**The minimum direct gap and electron affinity of films with (11-20) faces**

Listed below are 7 films with (11-20) faces together with their minimum direct gap and electron affinity, as calculated with revPBE+D3(BJ) using GPAW. The geometries had been optimized with PBEsol prior to the calculations reported here.

| crystal | crystal structure | film | minimum direct gap (eV) | electron affinity (eV) |
|---|---|---|---|---|
| GaSb(11-20) | wurtzite | 6.5 Å | 0.96 | 4.3 |
| HgCdSe2(11-20) | P3m1 | 8.7 Å | 1.23 | 4.3 |
| Cd2AsCl(11-20) | P3m1 | 8.9 Å | 0.82 | 4.2 |
| MgZnSe2(11-20) | – | 10 Å, Se at the surface | 2.45 | 3.4 |
| Mg5Zn5Se6O4(11-20) | – | 10 Å, O at the surface | 1.91 | 3.4 |
| MgCdSe2(11-20) | R3m | 4.3 Å | 2.73 | 3.3 |
| Mg5Zn5Te4Se6(11-20) | – | 10 Å, Te at the surface | 2.40 | 3.2 |

A crystal with a larger electron affinity usually has a smaller minimum direct gap, with some exceptions. The comparison of HgCdSe2(11-20) with Cd2AsCl(11-20) departs from the trend: the electron affinity is 4.3 eV for HgCdSe2(11-20) and 4.2 eV for Cd2AsCl(11-20), but the minimum direct gap is 1.23 eV and 0.82 eV, so HgCdSe2(11-20) has the larger value.